This table brings together 9 crystals of space group P3m1 and their minimum direct gaps. The numbers come from PBEsol0 calculations run in PySCF 2.15.1. Before these calculations, all structures were relaxed with PBE. Unlike the other columns, the mean atomic mass needs no calculation: it comes straight from the formula.

| crystal | minimum direct gap (eV) | mean atomic mass (u) |
|---|---|---|
| Al2GaP3 | 3.46 | 36.1 |
| Si2Sn | 1.12 | 58.3 |
| Al3SbAs2 | 1.89 | 58.8 |
| Al3BiSbP | 0.81 | 73.8 |
| Al2GaSb3 | 1.53 | 81.5 |
| Cd2HgS3 | 1.61 | 86.9 |
| CuAuBr2 | 1.38 | 105.1 |
| Cd2HgTe3 | 1.24 | 134.7 |
| Pb2TeSe | 1.96 | 155.2 |

Looking down the minimum direct gap column, the largest value belongs to Al2GaP3 (3.46 eV) and the smallest to Al3BiSbP (0.81 eV). The mean atomic mass does not follow the minimum direct gap in any obvious way across this set of crystals.